This entry collects substitution energy and distance to the site's neighbours for 10 bismuth-doped crystals. The values come from r2SCAN calculations carried out in the unnamed plane-wave code.

```json
[
  {"crystal": "Hf4TiC2N3", "crystal structure": "R3m", "defect": "Bi-doped, cell of 30 atoms", "substitution energy (eV)": 8.514, "mean distance to neighbours (Å)": 2.4468},
  {"crystal": "HfSiN2O", "crystal structure": "P2_1", "defect": "Bi-doped, cell of 30 atoms", "substitution energy (eV)": 7.034, "mean distance to neighbours (Å)": 2.1770},
  {"crystal": "MgZnO2", "crystal structure": "R-3m", "defect": "Bi-doped, cell of 32 atoms", "substitution energy (eV)": 5.252, "mean distance to neighbours (Å)": 2.3341},
  {"crystal": "MoN", "crystal structure": "WC type", "defect": "Bi-doped, cell of 36 atoms", "substitution energy (eV)": 4.962, "mean distance to neighbours (Å)": 2.4183},
  {"crystal": "BaNbS3", "crystal structure": "P6_3/mmc", "defect": "Bi-doped, cell of 30 atoms", "substitution energy (eV)": 3.094, "mean distance to neighbours (Å)": 2.7526},
  {"crystal": "Sn3Se5S", "crystal structure": "–", "defect": "Bi-doped, sheet, cell of 27 atoms", "substitution energy (eV)": 1.977, "mean distance to neighbours (Å)": 2.9921},
  {"crystal": "Cd5Hg2Te6Se", "crystal structure": "Imm2", "defect": "Bi-doped, cell of 28 atoms", "substitution energy (eV)": 1.880, "mean distance to neighbours (Å)": 2.8519},
  {"crystal": "Cu2GeSe3", "crystal structure": "Imm2", "defect": "Bi-doped, cell of 30 atoms", "substitution energy (eV)": 1.788, "mean distance to neighbours (Å)": 2.6200},
  {"crystal": "V", "crystal structure": "bcc", "defect": "Bi-doped, cell of 32 atoms", "substitution energy (eV)": 0.459, "mean distance to neighbours (Å)": 2.7583},
  {"crystal": "Sb4Te4SeS", "crystal structure": "P1", "defect": "Bi-doped, cell of 30 atoms", "substitution energy (eV)": 0.421, "mean distance to neighbours (Å)": 3.0338}
]
```

The substitution energy and the distance to the site's neighbours tend to move in opposite directions across the table. Bi-doped Hf4TiC2N3 does not follow this pattern: its distance to the site's neighbours is larger than that of Bi-doped MgZnO2 (2.4468 Å against 2.3341 Å), yet its substitution energy is higher (8.514 eV against 5.252 eV). The energies listed are for neutral defects, and the atoms removed or added are exchanged with the pure elements.